**Calculated minimum direct gaps for crystals that contain cadmium**

We calculated the minimum direct gaps of 18 crystals that contain cadmium with r2SCAN+D4, using VASP 6.6.1, and collected the results in the table below. Structural relaxation had been performed beforehand with r2SCAN. The column for mean atomic mass followed from the composition alone and did not depend on the calculations.

| crystal | structure | minimum direct gap (eV) | mean atomic mass (u) |
|---|---|---|---|
| Mg3Zn2CdO6 | P3m1 | 1.419 | 34 |
| Mg3Zn4CdO8 | Pm | 1.942 | 36 |
| Mg2ZnCdO4 | Pm | 1.629 | 36 |
| MgZnCd2O4 | Amm2 | 0.839 | 47 |
| MgCdS2 | R3m | 2.419 | 50 |
| CdP2 | Pna2_1 | 1.949 | 58 |
| ZnCd5O6 | P-3m1 | 0.192 | 60 |
| ZnCd2SeS2 | I-4m2 | 1.491 | 72 |
| MgCd2HgS4 | I-42m | 1.610 | 72 |
| Zn3CdTeSeS2 | Cm | 0.916 | 72 |
| CdSbS2Br | C2/m | 1.856 | 76 |
| MgZnCd2Se4 | Amm2 | 1.562 | 79 |
| ZnCd3Se4 | P2_1 | 1.215 | 90 |
| Mg3Zn2CdTe6 | P3m1 | 1.631 | 90 |
| Zn3Cd3Te4S2 | Pm | 0.640 | 92 |
| CsCdBr3 | P6_3/mmc | 3.559 | 97 |
| MgZnCd2Te4 | Amm2 | 1.491 | 103 |
| CdTe | wurtzite | 1.201 | 120 |

The extremes of the minimum direct gap were 3.559 eV for CsCdBr3 and 0.192 eV for ZnCd5O6. Within this set of crystals, the minimum direct gap showed no clear dependence on the mean atomic mass. For the 12 crystals that contain zinc, the mean minimum direct gap came to 1.247 eV. For the remaining crystals it came to 2.099 eV.